Calculations with PBE+D3(BJ) in VASP 6.6.1 provided the formation energy and mean nearest-neighbour distance of the 8 crystals that contain antimony in the table.

| crystal | structure | formation energy (eV/atom) | mean nearest-neighbour distance (Å) |
|---|---|---|---|
| SbBr4 | Cmmm | -0.684 | 2.699 |
| ScTaSb2Cl2 | P2/m | -0.669 | 2.636 |
| Bi3SbSe6 | R3m | -0.365 | 2.885 |
| Sb4Se3S3 | Pm | -0.319 | 2.611 |
| In2Sb2Te3Se3 | Cm | -0.269 | 2.829 |
| GaSbTeSe2 | Pm | -0.255 | 2.743 |
| GaInBi4Sb2Te12 | Pm | -0.189 | 3.006 |
| Sb3AsTe4Se2 | R3m | -0.114 | 2.912 |

Sb3AsTe4Se2 has the highest formation energy of all entries, -0.114 eV/atom, while SbBr4 has the lowest formation energy, -0.684 eV/atom. The mean nearest-neighbour distance tends to increase with the formation energy: crystals whose formation energy is higher mostly have a larger mean nearest-neighbour distance. Although the formation energy of Sb4Se3S3 (-0.319 eV/atom) is higher than that of SbBr4 (-0.684 eV/atom), the mean nearest-neighbour distance of Sb4Se3S3 (2.611 Å) is smaller than that of SbBr4 (2.699 Å). Averaged over the 4 crystals that contain tellurium, the formation energy is -0.207 eV/atom, while the other crystals give a mean of -0.509 eV/atom.